For 7 crystals that contain nickel we have calculated the mean nearest-neighbour distances with vdW-DF, using SIESTA, and the results are collected in the following table. The mean atomic mass in the table is not a result of the calculations. It follows directly from the formula.

| crystal | structure | mean nearest-neighbour distance (Å) | mean atomic mass (u) |
|---|---|---|---|
| LaNiAg | P-6m2 | 2.84 | 101.82 |
| Ti2NiCu3W2 | I4mm | 2.62 | 89.09 |
| TaAl3Ni2 | P4/mmm | 2.59 | 63.21 |
| Co2Ni2Si3Ge | Pm | 2.33 | 49.02 |
| Cs2NiF6 | Fm-3m | 2.14 | 48.72 |
| NbAl3Ni2 | P4/mmm | 2.59 | 48.54 |
| CoNiO2 | R-3m | 1.88 | 37.41 |

The mean nearest-neighbour distance tends to follow the mean atomic mass. Crystals whose mean atomic mass is higher mostly show a larger mean nearest-neighbour distance, though not in every case. The tendency does not hold for Co2Ni2Si3Ge and NbAl3Ni2. Here the crystal with the higher mean atomic mass, Co2Ni2Si3Ge (49.02 u against 48.54 u), has the smaller mean nearest-neighbour distance: 2.33 Å against 2.59 Å. Compare Cs2NiF6 and NbAl3Ni2, whose mean atomic mass values, 48.72 u and 48.54 u, nearly coincide. The mean nearest-neighbour distance is 2.14 Å for Cs2NiF6 and 2.59 Å for NbAl3Ni2, a clear difference. Of all the crystals in the table, LaNiAg has the largest mean nearest-neighbour distance, 2.84 Å, and CoNiO2 the smallest, 1.88 Å.